Calculated density and volume per atom for crystals that contain zirconium

We calculated density and volume per atom for 11 crystals that contain zirconium with SevenNet-l3i5, running SevenNet 0.13.0. The values follow. Mean atomic mass needs no calculation and is derived from the formula.

```
crystal,structure,mean atomic mass (u),density (g/cm³),volume per atom (Å³)
Zr3Cu3PdSi2,P-62m,69.66,7.23,15.99
Zr2SiGeO8,Imm2,34.26,5.12,11.10
Zr2CN,C2/c,52.12,6.78,12.76
Zr2HfVN2,Amm2,73.32,8.36,14.56
Zr3HfO8,C2/c,48.35,6.90,11.63
ZrMoN2,Pmma,53.80,7.94,11.24
ZrHf2WC4,C2/m,85.01,11.61,12.16
ZrMn2,P6_3/mmc,67.03,7.75,14.36
ZrVCN,R3m,42.05,6.55,10.67
ZrNbCN,R3m,52.54,7.30,11.95
ZrTiN2,P4/mmm,41.78,6.25,11.09
```

- Zr3Cu3PdSi2 has the largest volume per atom in the table, 15.99 Å³. The smallest belongs to ZrVCN, with 10.67 Å³.
- Where the volume per atom is larger, the mean atomic mass is mostly higher too.
- Zr3Cu3PdSi2 and ZrHf2WC4 go against this tendency. The volume per atom of Zr3Cu3PdSi2 is 15.99 Å³ and that of ZrHf2WC4 is 12.16 Å³, but the mean atomic mass of Zr3Cu3PdSi2, 69.66 u, is lower than that of ZrHf2WC4, 85.01 u.
- Mean atomic mass values of 34.26 u for Zr2SiGeO8 and 42.05 u for ZrVCN give another exception: the mean atomic mass of Zr2SiGeO8 is lower, although its volume per atom is larger (11.10 Å³ against 10.67 Å³).

Some of these crystals exist only on paper, and calculations like these do not tell whether all of them can be made.